**Table of calculated density of states near the Fermi level, surface energy, work function and mean nearest-neighbour distance: films that contain lithium**

This table gives calculated values, not measured ones: the density of states near the Fermi level, surface energy, work function and mean nearest-neighbour distance of 12 films that contain lithium, obtained with PBE in the unnamed plane-wave code.

```
crystal            crystal structure    film  DOS within 0.2 eV of the Fermi level (states/eV per atom)  surface energy (J/m²)  work function (eV)  mean nearest-neighbour distance (Å)
LiZrNbCu(010)                   Pmm2   6.5 Å                                                      1.032                   1.40               3.913                               2.6576
Li2MgZnAg4(10-10)               R-3m   3.9 Å                                                      0.344                   0.80               3.484                               2.6567
LiZrTa(10-10)               P6_3/mmc   4.1 Å                                                      1.231                   1.29               3.040                               2.8299
LiSiGe(11-20)                    R3m  11.6 Å                                                      0.327                   0.82               4.233                               2.4842
LiNi2Sn(110)                 Heusler  10.6 Å                                                      0.666                   1.01               4.111                               2.5241
LiLaVO4(100)                  P4/nmm   3.8 Å                                                      0.343                   0.66               2.612                               1.9290
Li2AuP(0001)                P6_3/mmc  15.6 Å                                                      0.075                   0.40               1.920                               2.5260
Li2CrO3(010)                      Cc  12.7 Å                                                      0.357                   0.75               4.864                               1.8577
LiAl3(111)                Cu3Au type  11.6 Å                                                      0.418                   0.79               3.978                               2.8288
Li2Mg(100)                      Cmcm   9.8 Å                                                      0.542                   0.59               3.501                               2.8591
LiAl(110)                      Fd-3m  11.2 Å                                                      0.242                   0.74               4.045                               2.7219
Li4GaNi5(110)                   P4/m  13.2 Å                                                      0.638                   1.22               3.374                               2.4450
```

LiZrTa(10-10) has the highest density of states near the Fermi level in the table, at 1.231 states/eV per atom, and Li2AuP(0001) the lowest, at 0.075 states/eV per atom. Crystals with a higher surface energy mostly have a higher density of states near the Fermi level as well. LiSiGe(11-20) departs from this tendency: its surface energy is higher than that of Li2Mg(100) (0.82 J/m² against 0.59 J/m²), yet its density of states near the Fermi level is lower (0.327 states/eV per atom against 0.542 states/eV per atom).